The band gap and formation energy of crystals of space group P2/m that contain selenium, as calculated

The table below gives the band gap and formation energy of 9 crystals of space group P2/m that contain selenium, as calculated with r2SCAN+D3(BJ) in VASP 6.6.1. The mean atomic mass is listed for reference. It follows from the formula and is not a result of the calculations.

```
crystal,band gap (eV),formation energy (eV/atom),mean atomic mass (u)
Al4Se3S3,1.0,-1.061,44.1
SiSeS,0.9,-0.542,46.4
ZrSeS,0.7,-1.719,67.4
ZrPtSn2Se8,0.5,-0.674,96.3
Sb4Te5Se,0.2,-0.161,120.4
ZrTaSn2Se8,0.0,-0.802,95.1
Zr2HfTaSe8,0.0,-1.386,97.8
ZrSnSe2S2,0.0,-1.043,72.0
Hf3TaSe6S2,0.0,-1.458,104.5
```

Within this table, the band gap gives no clear indication of the formation energy. The formation energy ranges from -1.719 eV/atom for ZrSeS to -0.161 eV/atom for Sb4Te5Se.